## Mean nearest-neighbour distance, work function and density of states near the Fermi level of films with (110) faces

Below you'll find mean nearest-neighbour distance, work function and density of states near the Fermi level of 15 films with (110) faces, as calculated with PBEsol in GPAW 26.7.0.

```
crystal         crystal structure                     film  mean nearest-neighbour distance (Å)  work function (eV)  DOS within 0.2 eV of the Fermi level (states/eV per atom)
NaInPtPb(110)               F-43m                    7.3 Å                                 2.91                3.17                                                        0.5
BaGe2(110)               I4_1/amd                    8.3 Å                                 2.75                3.18                                                        0.4
ScCoSn(110)                  Fmmm                    9.1 Å                                 2.52                3.56                                                        0.8
YAuPb(110)           half-Heusler                    7.1 Å                                 2.90                4.10                                                        0.9
Sn(110)                  I4_1/amd                    6.2 Å                                 2.97                4.16                                                        0.9
Nb3Co2Mo(110)                Fmm2                    4.2 Å                                 2.46                4.19                                                        1.2
SiSn3(110)                  I-42d                    5.6 Å                                 2.85                4.19                                                        0.5
ZrRu(110)               CsCl type                   11.4 Å                                 2.73                4.24                                                        0.7
CoNiSi4(110)             I4_1/amd                    3.8 Å                                 2.29                4.73                                                        0.5
Ti3Fe2Ru(110)                   –  12 Å, Ru at the surface                                 2.52                4.78                                                        0.6
AlPt(110)               CsCl type                    6.5 Å                                 2.60                4.84                                                        0.4
Al2CoNi(110)               P4/mmm                    6.0 Å                                 2.43                4.87                                                        0.7
Fe(110)                       bcc                    9.9 Å                                 2.42                4.99                                                        1.2
Mg2BeHgS4(110)                  –  11 Å, Be at the surface                                 2.43                5.15                                                        0.0
FeNi2Pt(110)                 Pmmm                    8.4 Å                                 2.48                5.24                                                        1.1
```

Mostly, the crystals with a larger mean nearest-neighbour distance show a smaller work function. FeNi2Pt(110) goes against this: its mean nearest-neighbour distance is larger than that of CoNiSi4(110) (2.48 Å against 2.29 Å), yet its work function is larger, 5.24 eV against 4.73 eV. There is also a mismatch between AlPt(110) and Nb3Co2Mo(110). With 2.60 Å, AlPt(110) has a larger mean nearest-neighbour distance than Nb3Co2Mo(110) at 2.46 Å, and still the work function of AlPt(110), 4.84 eV, is larger than the 4.19 eV found for Nb3Co2Mo(110).